### Crystals of space group Pna2_1: calculated band gap and effective electron mass

The band gap and effective electron mass given below for 6 crystals of space group Pna2_1 come from calculations with PBEsol in SIESTA. The crystal structures had been relaxed beforehand with r2SCAN. The mean atomic mass listed in the table is taken from the formula rather than from the calculations.

```
crystal  band gap (eV)  mean atomic mass (u)  electron mass (mₑ)
ScInO3            2.61                  41.6               0.366
ZnGeN2            2.04                  41.5               0.188
Ga2O3             2.33                  37.5               0.231
LiGaO2            3.27                  27.2               0.395
Al2O3             4.99                  20.4               0.375
LiAlO2            4.98                  16.5               0.461
```

Al2O3 stands out with the largest band gap, 4.99 eV, whereas the smallest value, 2.04 eV, is found for ZnGeN2. The band gap and the effective electron mass broadly rise together: a larger band gap usually comes with a larger effective electron mass. Al2O3 and LiGaO2 go against this tendency: with a band gap of 4.99 eV, Al2O3 exceeds LiGaO2 (3.27 eV) in this respect, yet its effective electron mass, 0.375 mₑ, is smaller than that of LiGaO2, 0.395 mₑ.